**Calculated density, formation energy and mean nearest-neighbour distance of crystals of two elements**

This table holds 13 crystals of two elements. For each one it gives the density, formation energy and mean nearest-neighbour distance, as calculated with PET-OMat-S in UPET 0.3.1.

\begin{tabular}{lrrrr}
\hline
crystal & structure & density (g/cm³) & formation energy (eV/atom) & mean nearest-neighbour distance (Å) \\
\hline
WMo & P2\_1/m & 14.535 & -0.01 & 2.7448 \\
TaMo & CsCl type & 13.647 & -0.18 & 2.7971 \\
OsSe2 & Pa-3 & 10.614 & -0.17 & 2.4991 \\
FeRu & Fd-3m & 10.094 & 0.17 & 2.6329 \\
FeAg3 & Cu3Au type & 9.418 & 0.34 & 2.8706 \\
Co3Cu & P-6m2 & 9.011 & 0.07 & 2.4584 \\
Cu2Ge & P-62m & 8.187 & 0.06 & 2.5374 \\
LaN & P6\_3/mmc & 5.915 & -1.35 & 2.4731 \\
SrGa2 & I4\_1/amd & 4.852 & -0.46 & 2.8576 \\
Ba2Si & antifluorite & 3.872 & -0.27 & 3.4806 \\
InH3 & ReO3 type & 3.432 & 0.29 & 1.9244 \\
MgP4 & P2\_1/c & 2.483 & -0.33 & 2.2844 \\
Si9C & I-4 & 2.459 & 0.06 & 2.1427 \\
\hline
\end{tabular}

In this table, the density and the formation energy show no clear relation. The formation energy is highest for FeAg3 (0.34 eV/atom) and lowest for LaN (−1.35 eV/atom).